## Calculated distance to the site's neighbours and change in volume per atom of point defects in crystals that contain arsenic

The table below gives the distance to the site's neighbours and change in volume per atom of 12 point defects in crystals that contain arsenic. All values come from PET-OMat-S calculations carried out in UPET.

```
crystal,crystal structure,defect,mean distance to neighbours (Å),change in volume (%)
In4As3P,Amm2,8.33% Sn,2.78,1.55
In5As2P3,Cm,11.1% Sn,2.77,2.43
Ga4As3P,R3m,"Bi-doped, cell of 32 atoms",2.66,2.32
In2AsP,P3m1,25% Ge,2.64,1.77
GaAs,zinc blende,"Sb-doped, cell of 32 atoms",2.63,1.52
Ga4Bi3As,Amm2,"S-doped, cell of 32 atoms",2.63,0.62
Ga4In3As2P5,Cm,16.7% Sn,2.60,0.40
Nb6AsP5,Cm,"Ti-doped, cell of 36 atoms",2.56,-0.23
AlGa2AsP2,P3m1,"S-doped, cell of 24 atoms",2.49,0.50
Nb3AsP2,Cm,25% C,2.41,-2.90
GaBAs2,P-4m2,"C-doped, cell of 32 atoms",2.17,0.03
AlGa3As2N2,P3m1,"Mg-doped, cell of 32 atoms",2.00,-0.22
```

In4As3P with 8.33% Sn shows the largest distance to the site's neighbours in the table (2.78 Å), while Mg-doped AlGa3As2N2 shows the smallest (2.00 Å). The table shows a general tendency for the distance to the site's neighbours to rise as the change in volume per atom rises. Compare Bi-doped Ga4As3P with In4As3P with 8.33% Sn. The change in volume per atom of Bi-doped Ga4As3P is larger (2.32 % against 1.55 %), while its distance to the site's neighbours is smaller (2.66 Å against 2.78 Å). A mean distance to the site's neighbours of 2.61 Å characterizes the 8 crystals that contain phosphorus, compared with 2.36 Å for the others.